For 18 crystals of space group P4/mmm that contain platinum I computed the bulk modulus and Debye temperature with EAM in LAMMPS 22 Jul 2025. The table gives the results. The mean atomic mass requires no calculation beyond the formula itself.

```json
[
  {"crystal": "FeAuPt2", "bulk modulus (GPa)": 245, "mean atomic mass (u)": 160.7, "elastic Debye temperature (K)": 258.9},
  {"crystal": "NiPt2W", "bulk modulus (GPa)": 221, "mean atomic mass (u)": 158.2, "elastic Debye temperature (K)": 219.3},
  {"crystal": "CoNi2Pt3", "bulk modulus (GPa)": 221, "mean atomic mass (u)": 126.9, "elastic Debye temperature (K)": 273.1},
  {"crystal": "FeNiPt2", "bulk modulus (GPa)": 212, "mean atomic mass (u)": 126.2, "elastic Debye temperature (K)": 262.9},
  {"crystal": "Co2PdPt", "bulk modulus (GPa)": 210, "mean atomic mass (u)": 104.8, "elastic Debye temperature (K)": 316.9},
  {"crystal": "Fe6CoPt", "bulk modulus (GPa)": 210, "mean atomic mass (u)": 73.6, "elastic Debye temperature (K)": 418.6},
  {"crystal": "FeNi5Pt2", "bulk modulus (GPa)": 202, "mean atomic mass (u)": 92.4, "elastic Debye temperature (K)": 324.9},
  {"crystal": "CuPt", "bulk modulus (GPa)": 194, "mean atomic mass (u)": 129.3, "elastic Debye temperature (K)": 252.8},
  {"crystal": "AgPt", "bulk modulus (GPa)": 192, "mean atomic mass (u)": 151.5, "elastic Debye temperature (K)": 243.5},
  {"crystal": "FeNi6Pt", "bulk modulus (GPa)": 186, "mean atomic mass (u)": 75.4, "elastic Debye temperature (K)": 376.0},
  {"crystal": "FeCo2Pt", "bulk modulus (GPa)": 182, "mean atomic mass (u)": 92.2, "elastic Debye temperature (K)": 285.3},
  {"crystal": "Fe5Pd4Pt", "bulk modulus (GPa)": 181, "mean atomic mass (u)": 90.0, "elastic Debye temperature (K)": 315.6},
  {"crystal": "NiCu2Pt", "bulk modulus (GPa)": 180, "mean atomic mass (u)": 95.2, "elastic Debye temperature (K)": 308.1},
  {"crystal": "Fe5Ni2Pt3", "bulk modulus (GPa)": 180, "mean atomic mass (u)": 98.2, "elastic Debye temperature (K)": 273.1},
  {"crystal": "Co9Ni2Pt", "bulk modulus (GPa)": 180, "mean atomic mass (u)": 70.2, "elastic Debye temperature (K)": 364.4},
  {"crystal": "Fe2Ni9Pt", "bulk modulus (GPa)": 176, "mean atomic mass (u)": 69.6, "elastic Debye temperature (K)": 390.2},
  {"crystal": "Fe4Ni3Pt", "bulk modulus (GPa)": 154, "mean atomic mass (u)": 74.3, "elastic Debye temperature (K)": 314.5},
  {"crystal": "Fe6PdPt", "bulk modulus (GPa)": 148, "mean atomic mass (u)": 79.6, "elastic Debye temperature (K)": 291.9}
]
```

At the top of the range in bulk modulus is FeAuPt2 with 245 GPa, at the bottom Fe6PdPt with 148 GPa. Crystals with a higher mean atomic mass mostly have a higher bulk modulus as well.

An exception to this tendency: Fe5Ni2Pt3 has a mean atomic mass of 98.2 u, above the 73.6 u of Fe6CoPt, but its bulk modulus (180 GPa) is lower than that of Fe6CoPt (210 GPa). With a mean atomic mass of 73.6 u for Fe6CoPt and 74.3 u for Fe4Ni3Pt, the two are close, yet the bulk modulus differs clearly: 210 GPa against 154 GPa.